Below are the electron affinity and band gap for 8 films that contain lead, calculated with r2SCAN+rVV10 as implemented in VASP. Before these calculations, all structures had been relaxed with PBEsol.

<table>
<tr><th>crystal</th><th>crystal structure</th><th>film</th><th>electron affinity (eV)</th><th>band gap (eV)</th></tr>
<tr><td>PbS(001)</td><td>rock salt</td><td>17.7 Å</td><td>3.27</td><td>1.24</td></tr>
<tr><td>PbSe(110)</td><td>rock salt</td><td>8.6 Å</td><td>3.52</td><td>1.31</td></tr>
<tr><td>PbTe(110)</td><td>rock salt</td><td>13.7 Å</td><td>3.92</td><td>0.95</td></tr>
<tr><td>Sn2PbS3(11-20)</td><td>P-3m1</td><td>8.2 Å</td><td>3.52</td><td>1.07</td></tr>
<tr><td>CdPbTeSe(11-20)</td><td>R3m</td><td>8.5 Å</td><td>3.84</td><td>1.15</td></tr>
<tr><td>SnPbTeS(11-20)</td><td>R3m</td><td>6.5 Å</td><td>4.01</td><td>0.44</td></tr>
<tr><td>Pb4Se3S(110)</td><td>P4/mmm</td><td>6.0 Å</td><td>2.85</td><td>1.64</td></tr>
<tr><td>PbSnS2(100)</td><td>C2/m</td><td>20.6 Å</td><td>3.70</td><td>0.60</td></tr>
</table>

The electron affinity spans from 2.85 eV for Pb4Se3S(110) up to 4.01 eV for SnPbTeS(11-20). On the whole, a larger band gap goes along with a smaller electron affinity in this set.

This does not hold for PbSe(110) and PbS(001): the band gap of PbSe(110) is larger (1.31 eV compared with 1.24 eV), but its electron affinity is larger, 3.52 eV against 3.27 eV. Splitting the table, the 3 crystals that contain tellurium come to a mean electron affinity of 3.92 eV, and the others to 3.37 eV.